Crystals of space group P1: Young's modulus and volume per atom

Below are Young's modulus and volume per atom of 7 crystals of space group P1. The values come from PET-OMat-S calculations run in UPET.

```
crystal,Young's modulus (GPa),volume per atom (Å³)
Ta3Nb3P4N2,280.1,14.5
Si6PbC,118.3,19.1
Sc2Nb2AgAu,89.5,19.5
AuPtGe5Sn3,55.4,21.5
In5AsP3N,80.8,24.6
AlGaIn2Sb2As2,65.2,29.8
AlGa2InSb4,61.9,31.6
```

Crystals with a larger volume per atom mostly have a lower Young's modulus. AlGaIn2Sb2As2 and AuPtGe5Sn3 go against this tendency. AlGaIn2Sb2As2 has the larger volume per atom (29.8 Å³ against 21.5 Å³), yet its Young's modulus is higher: 65.2 GPa against 55.4 GPa.

For the 3 crystals that contain indium, the mean Young's modulus comes to 69.3 GPa. The other crystals give 135.8 GPa. Of all entries, Ta3Nb3P4N2 shows the highest Young's modulus (280.1 GPa) and AuPtGe5Sn3 the lowest (55.4 GPa).